## Table of work function and density of states at the Fermi level for films with (11-20) faces

The following table holds results for 6 films with (11-20) faces, namely their work function and density of states at the Fermi level. These were computed with PBE in CP2K 2026.2.

| crystal | crystal structure | film | work function (eV) | DOS at the Fermi level (states/eV per atom) |
|---|---|---|---|---|
| V2Mo3N5(11-20) | – | 7 Å, V at the surface | 3.9 | 0.528 |
| TaNbC2(11-20) | P-6m2 | 5.5 Å | 4.0 | 0.259 |
| MoN(11-20) | – | 7 Å, Mo at the surface | 4.2 | 0.765 |
| Si9Pb(11-20) | R3m | 4.0 Å | 4.3 | 0.240 |
| Ge3C(11-20) | R3m | 5.5 Å | 4.6 | 0.513 |
| SiGe2Pb(11-20) | P3m1 | 6.3 Å | 4.6 | 0.647 |

Knowing the density of states at the Fermi level of a crystal in this set says little about its work function.